The table covers 10 crystals of space group R-3m that contain chlorine. Its columns give the band gap, density and volume per atom, computed with r2SCAN in VASP. The mean atomic mass is not a calculated result. It follows directly from the formula.

| crystal | band gap (eV) | mean atomic mass (u) | density (g/cm³) | volume per atom (Å³) |
|---|---|---|---|---|
| Rb2ClF | 5.5 | 56.35 | 3.28 | 28.5 |
| CsPbCl3 | 4.6 | 89.29 | 4.10 | 36.2 |
| Ag2ClF | 0.3 | 67.55 | 6.44 | 17.4 |
| CsCl | 5.4 | 84.18 | 3.23 | 43.2 |
| Rb2ICl | 4.3 | 83.32 | 3.23 | 42.8 |
| Ag2BrCl | 1.3 | 82.77 | 6.04 | 22.8 |
| K2ICl | 4.4 | 60.14 | 2.67 | 37.4 |
| Na2ICl | 3.9 | 52.08 | 3.12 | 27.7 |
| KAgCl2 | 3.1 | 54.47 | 3.56 | 25.4 |
| Rb2BrCl | 5.0 | 71.57 | 3.07 | 38.7 |

Ag2ClF has the highest density in the table, at 6.44 g/cm³. K2ICl has the lowest density, at 2.67 g/cm³. Crystals with a higher density tend to have a smaller volume per atom. The rule is not strict.

CsCl is an exception. Its density is higher than that of K2ICl (3.23 g/cm³ against 2.67 g/cm³). Yet its volume per atom is larger: 43.2 Å³ against 37.4 Å³. The atoms of CsCl take up more room than those of K2ICl. Even so, CsCl is denser. Its atoms average 84.18 u, compared with 60.14 u. Since density is mean atomic mass over volume per atom, the heavier atoms explain it fully.